Calculations with revPBE in SIESTA gave the minimum direct gap and ionisation energy listed here for 7 films that contain phosphorus. The crystal structures were relaxed beforehand with PBE.

| crystal | crystal structure | film | minimum direct gap (eV) | ionisation energy (eV) |
|---|---|---|---|---|
| Al2Ga3P5(11-20) | R3m | 3.9 Å | 2.23 | 5.556 |
| BaCaGa4P4(11-20) | P-3m1 | 3.9 Å | 0.85 | 2.925 |
| Ga3AsP2(010) | Imm2 | 11.8 Å | 1.57 | 4.977 |
| Al3GaPN3(11-20) | P3m1 | 6.6 Å | 1.30 | 4.808 |
| B2PN(11-20) | R3m | 5.8 Å | 1.22 | 5.279 |
| Al4SbAsP2(11-20) | R3m | 10.1 Å | 0.86 | 4.740 |
| Al4GaAs2P3(100) | Imm2 | 7.9 Å | 1.41 | 5.351 |

At 5.556 eV, the ionisation energy of Al2Ga3P5(11-20) is the highest in the table. The lowest is that of BaCaGa4P4(11-20), at 2.925 eV. Crystals with a higher ionisation energy mostly have a larger minimum direct gap as well. The tendency does not hold for B2PN(11-20) and Ga3AsP2(010). Although the ionisation energy of B2PN(11-20), 5.279 eV, is higher than that of Ga3AsP2(010), 4.977 eV, its minimum direct gap of 1.22 eV is smaller than the 1.57 eV of Ga3AsP2(010).